The table lists 11 crystals of space group P-62m that contain phosphorus together with their lattice parameter a and density. All values were calculated with LDA in SIESTA 5.4.2.

```
crystal  a (Å)  density (g/cm³)
BaNaP     7.79              4.0
NaSrP     7.51              3.3
NaCaP     7.24              2.4
MgAuP     6.73              8.3
MgAgP     6.70              5.4
ScRuP     6.46              6.8
ZrRuP     6.39              8.4
Ni6Ge2P   6.06              8.8
ScB5P6    5.92              2.7
InB5P6    5.85              2.9
AlB5P6    5.78              2.3
```

We look for a trend between the density and the lattice parameter a. This table shows none. Of all the crystals, BaNaP has the largest lattice parameter a, with 7.79 Å. At the other end stands AlB5P6, with 5.78 Å.